This table collects calculated density of states near the Fermi level and change in volume per atom for 12 point defects in crystals that contain molybdenum. The method throughout is PBEsol, and the program is VASP 6.6.1.

| crystal | crystal structure | defect | DOS within 0.4 eV of the Fermi level (states/eV per atom) | change in volume (%) |
|---|---|---|---|---|
| Nb2Mo2CN3 | P3m1 | 12.5% V | 0.426 | -1.18 |
| MoAs | P6_3/mmc | 6.25% P | 0.474 | -0.63 |
| Ti3Al8Mo | Imm2 | Zn-doped, cell of 24 atoms | 0.565 | -0.45 |
| TiAl2Mo3C2 | P3m1 | N-doped, cell of 32 atoms | 0.457 | -0.31 |
| MoP | P6_3/mmc | 6.25% S | 0.422 | 0.02 |
| W7Mo | C2/m | Ta-doped, cell of 24 atoms | 0.478 | 0.43 |
| TiMoN2 | P-6 | 11.1% Nb | 0.197 | 0.43 |
| Co4WMo | F-43m | 6.25% Mn | 1.521 | 0.44 |
| W3MoSi8 | Cmmm | 6.25% Ge | 0.138 | 0.71 |
| Ta2WMoP4 | Cm | 8.33% As | 0.405 | 0.88 |
| Ti2WMoSi4 | Pmm2 | Hf-doped, cell of 32 atoms | 0.452 | 1.32 |
| Ta2W3Mo | Cmm2 | 16.7% Bi | 0.655 | 3.77 |

The density of states near the Fermi level ranges from 0.138 states/eV per atom for W3MoSi8 with 6.25% Ge to 1.521 states/eV per atom for Co4WMo with 6.25% Mn. Knowing the change in volume per atom of a crystal here tells one little about its density of states near the Fermi level.